# Computed density and maximum zone-centre phonon frequency without LO shift for crystals of space group Cmm2

Using SevenNet at the SevenNet-l3i5 level, I obtained the density and maximum zone-centre phonon frequency without LO shift of 10 crystals of space group Cmm2, as listed below. The mean atomic mass is not a result of my calculations. It follows directly from the formula.

| crystal | mean atomic mass (u) | density (g/cm³) | max. phonon at Γ, no LO shift (cm⁻¹) |
|---|---|---|---|
| TiTaWMo | 127.15 | 12.8 | 230.17 |
| Nb2WMo3 | 109.58 | 11.0 | 220.93 |
| MnFe2PtB2 | 63.89 | 10.7 | 596.72 |
| HfCo5NiGe6 | 74.43 | 9.3 | 325.25 |
| NbIr2RuO8 | 58.87 | 8.7 | 721.21 |
| MnFe2Co8Ni | 58.07 | 8.5 | 276.74 |
| CaZrAg2Te4 | 107.18 | 6.1 | 177.15 |
| Ba2SrZr3O9 | 52.00 | 5.7 | 756.46 |
| SrZrAg2Te4 | 113.12 | 5.6 | 219.77 |
| BaZrAg2Te4 | 119.34 | 5.5 | 231.25 |

Crystals with a higher mean atomic mass mostly have a lower maximum zone-centre phonon frequency without LO shift. The tendency does not hold for TiTaWMo and CaZrAg2Te4: although the mean atomic mass of TiTaWMo (127.15 u) is higher than that of CaZrAg2Te4 (107.18 u), the maximum zone-centre phonon frequency without LO shift of TiTaWMo (230.17 cm⁻¹) is higher than that of CaZrAg2Te4 (177.15 cm⁻¹). A further exception is MnFe2PtB2 against MnFe2Co8Ni: MnFe2PtB2 has the higher mean atomic mass (63.89 u versus 58.07 u), but its maximum zone-centre phonon frequency without LO shift is higher, at 596.72 cm⁻¹ compared with 276.74 cm⁻¹. Although NbIr2RuO8 and MnFe2Co8Ni have nearly equal mean atomic masses, 58.87 u and 58.07 u, their maximum zone-centre phonon frequencies without LO shift of 721.21 cm⁻¹ and 276.74 cm⁻¹ are clearly different. In this table Ba2SrZr3O9 has the highest maximum zone-centre phonon frequency without LO shift, 756.46 cm⁻¹, and CaZrAg2Te4 the lowest, 177.15 cm⁻¹. In the series CaZrAg2Te4 177.15 cm⁻¹, SrZrAg2Te4 219.77 cm⁻¹, BaZrAg2Te4 231.25 cm⁻¹, one element moves down its group and the maximum zone-centre phonon frequency without LO shift increases every time.